## Distance to the site's neighbours, change in volume per atom and substitution energy of sulfur-doped crystals: Calculated Values

This table covers 7 sulfur-doped crystals. Their distance to the site's neighbours, change in volume per atom and substitution energy come from rev-vdW-DF2 calculations run in CP2K 2026.2.

| crystal | crystal structure | defect | mean distance to neighbours (Å) | change in volume (%) | substitution energy (eV) |
|---|---|---|---|---|---|
| WMoTe2Se2 | P-6m2 | S-doped, cell of 24 atoms | 2.40 | -1.8 | -1.553 |
| Al2AsP | P-4m2 | S-doped, cell of 32 atoms | 2.46 | -1.3 | -0.113 |
| RuBr3 | P6_3/mcm | S-doped, cell of 24 atoms | 2.23 | -0.9 | 0.365 |
| Hf2TeSe3 | P3m1 | S-doped, cell of 24 atoms | 2.58 | -0.8 | -0.464 |
| TiPtTe2Se2 | Pm | S-doped, cell of 24 atoms | 2.43 | -0.8 | -0.458 |
| CdGeAs2 | I-42d | S-doped, cell of 32 atoms | 2.59 | 0.2 | -0.322 |
| In3P2N | P3m1 | S-doped, cell of 24 atoms | 2.70 | 4.4 | -2.431 |

Where the change in volume per atom is larger, the distance to the site's neighbours is usually larger too. The tendency fails for S-doped RuBr3 and S-doped WMoTe2Se2. Although S-doped RuBr3 has the larger change in volume per atom, -0.9 % against -1.8 %, its distance to the site's neighbours of 2.23 Å is smaller than the 2.40 Å of S-doped WMoTe2Se2. S-doped In3P2N has the largest distance to the site's neighbours, 2.70 Å, while S-doped RuBr3 has the smallest, 2.23 Å.

Defect energies are for neutral defects and for atoms exchanged with the pure elements.